**Point defects in crystals that contain boron: maximum atomic spin moment and gap between filled and empty levels**

Below are the maximum atomic spin moment and gap between filled and empty levels of 13 point defects in crystals that contain boron. They come from LDA calculations in CP2K. The crystal structures were relaxed with PBEsol beforehand.

| crystal | crystal structure | defect | max. spin moment of an atom (μB) | gap between filled and empty levels (eV) |
|---|---|---|---|---|
| Al3GaB2N6 | Cm | Sn-doped, cell of 36 atoms | 0.390 | 0.000 |
| Al3B5N8 | Cm | S-doped, cell of 32 atoms | 0.441 | 0.000 |
| ScBO3 | R-3c | 25% Sn | 0.541 | 0.000 |
| BN | – | Ge-doped, sheet, cell of 32 atoms | 0.750 | 0.498 |
| AlB3N4 | Amm2 | N vacancy (next to 4 B), cell of 47 atoms | 0.432 | 0.025 |
| B3PN2 | Cm | O-doped, cell of 36 atoms | 0.701 | 0.273 |
| K3Na3B2S6 | P-1 | Sb-doped, cell of 28 atoms | 0.817 | 0.292 |
| B2SbAs | R3m | Sb vacancy, cell of 27 atoms | 0.709 | 0.000 |
| AlBN2 | C222 | C-doped, +3% biaxial strain in the (110) plane, cell of 32 atoms | 0.346 | 0.046 |
| AlGa2BN4 | Pm | B vacancy, cell of 31 atoms | 0.685 | 0.093 |
| B3SbAsP | P3m1 | As vacancy, cell of 23 atoms | 0.767 | 0.438 |
| FeBO3 | R-3c | B-on-Fe antisite, cell of 40 atoms | 4.018 | 0.787 |
| MgTiB2O6 | R-3 | B vacancy, cell of 39 atoms | 0.629 | 0.000 |

Crystals with a larger gap between filled and empty levels tend to have a larger maximum atomic spin moment. C-doped AlBN2 and ScBO3 with 25% Sn go against this trend. The gap between filled and empty levels of C-doped AlBN2 is larger (0.046 eV against 0.000 eV). Yet its maximum atomic spin moment is smaller: 0.346 μB against 0.541 μB. Another exception involves the N vacancy in AlB3N4 and the Sb vacancy in B2SbAs. The N vacancy in AlB3N4 has the larger gap between filled and empty levels, with 0.025 eV compared with 0.000 eV for the Sb vacancy in B2SbAs. Even so, its maximum atomic spin moment of 0.432 μB is smaller than the 0.709 μB of the Sb vacancy in B2SbAs.